## Point defects in crystals that contain oxygen, maximum atomic spin moment and maximum gap near the Fermi level

For 12 point defects in crystals that contain oxygen we now have maximum atomic spin moment and maximum gap near the Fermi level, calculated at the HSEsol level in VASP. They are all in the table. The structures used here were relaxed with r2SCAN first.

| crystal | crystal structure | defect | max. spin moment of an atom (μB) | max. gap near the Fermi level (eV) |
|---|---|---|---|---|
| Na3ClO | Pm-3m | Cl vacancy, cell of 39 atoms | 0.0 | 2.10 |
| K2BrClO6 | R3m | K vacancy (site 1 of 2), cell of 69 atoms | 0.0 | 5.73 |
| LaYTa2O8 | C2 | Cu interstitial, cell of 25 atoms | 0.2 | 2.77 |
| SiO2 | P3_221 | 8.33% Au | 0.3 | 2.80 |
| TiO2 | Pbcn | 25% Ga | 0.4 | 2.12 |
| Zr2HfTiO8 | I-4 | Zr vacancy (4-fold site), cell of 23 atoms | 0.6 | 2.63 |
| SiGeO4 | P-42_1m | Si vacancy, cell of 23 atoms | 0.7 | 2.90 |
| NiCO3 | R-3c | Zn-doped, cell of 40 atoms | 1.7 | 5.01 |
| NiP2O6 | C2/c | Ni vacancy (site 2 of 2), cell of 35 atoms | 1.9 | 2.12 |
| Ti2GaCuO6 | R3 | Co-doped, cell of 40 atoms | 2.5 | 1.13 |
| SrTiO3 | I4/mcm | Mn-doped, cell of 40 atoms | 2.9 | 2.71 |
| MnAl2O4 | spinel | Au-doped, cell of 28 atoms | 4.5 | 2.92 |

There is no obvious pattern linking maximum gap near the Fermi level to maximum atomic spin moment among these crystals. The K vacancy in K2BrClO6 comes out with the largest maximum gap near the Fermi level, 5.73 eV. The smallest maximum gap near the Fermi level belongs to Co-doped Ti2GaCuO6, at 1.13 eV.